This table gives the band gap and electron affinity for 6 films that contain gallium. The values come from calculations with PBE+D3(BJ), done in CP2K 2026.2. Before these calculations, the structures were relaxed with LDA.

```
crystal           crystal structure                    film  band gap (eV)  electron affinity (eV)
Al3GaO6(0001)                     –  9 Å, Ga at the surface            4.0                     2.2
La2AlGaO6(11-20)                R-3                   8.1 Å            3.3                     2.9
GaAlAs2(010)                     Cm                   4.0 Å            1.9                     3.6
GaB2AsN2(010)                    Cm                   7.5 Å            1.1                     3.9
GaInSb2(11-20)                  R3m                   4.4 Å            1.1                     3.8
Al3GaSbAs3(010)                  Cm                   8.1 Å            0.9                     4.2
```

The table shows an inverse link. A larger band gap mostly comes with a smaller electron affinity.